**Calculated surface energy and mean nearest-neighbour distance of films that contain indium**

The table lists the surface energy and mean nearest-neighbour distance of 19 films that contain indium, calculated with MACE-MPA-0 in MACE.

```
crystal           crystal structure    film  surface energy (J/m²)  mean nearest-neighbour distance (Å)
InSn(110)                    P4/mmm  11.7 Å                  0.342                                 3.27
KIn4(100)                    I4/mmm   7.4 Å                  0.381                                 3.17
In5BiSb4(100)                  Imm2   7.0 Å                  0.372                                 2.85
Al5In(010)                     C2/m  13.6 Å                  0.871                                 2.84
LaZn2InAs(100)               P4/nmm   4.7 Å                  0.471                                 2.78
In2SbP(11-20)                  R-3m   8.0 Å                  0.310                                 2.76
In3Sb2As(010)                  Imm2  20.7 Å                  0.389                                 2.74
In5Sb3AsP(11-20)                R3m   4.5 Å                  0.333                                 2.68
GaIn2Sb2As(010)                Imm2   6.6 Å                  0.388                                 2.67
Ga3In2As5(100)                   C2   9.2 Å                  0.693                                 2.58
InPt2As(100)                 Pmn2_1   3.7 Å                  0.597                                 2.53
In3AsP2(11-20)                 P3m1   4.2 Å                  0.447                                 2.53
Ga2InSbP2(100)                I-4m2   8.2 Å                  0.504                                 2.46
GaIn2P3(11-20)                 P3m1   6.1 Å                  0.572                                 2.45
YSc2In2N5(100)                 C2/m  19.0 Å                  1.460                                 2.23
ScInN2(11-20)                  R-3m   8.2 Å                  1.767                                 2.20
ScAlInN3(010)                  Imm2   6.7 Å                  0.880                                 2.14
ScInCdO4(11-20)                 R3m   5.2 Å                  0.990                                 2.07
In2Ge2O7(110)                  C2/m  10.5 Å                  0.735                                 1.85
```

As a rule, the mean nearest-neighbour distance is smaller for the crystals whose surface energy is higher. Al5In(010) departs from the tendency relative to In3AsP2(11-20): a higher surface energy (0.871 J/m² against 0.447 J/m²) with a larger mean nearest-neighbour distance (2.84 Å against 2.53 Å). For the 3 crystals that contain nitrogen, the mean surface energy is 1.369 J/m², compared with 0.525 J/m² for the others. The surface energy is highest for ScInN2(11-20), at 1.767 J/m², and lowest for In2SbP(11-20), at 0.310 J/m². The surface energy of Al5In(010), 0.871 J/m², is close to that of ScAlInN3(010), 0.880 J/m². Their mean nearest-neighbour distances differ clearly: 2.84 Å against 2.14 Å.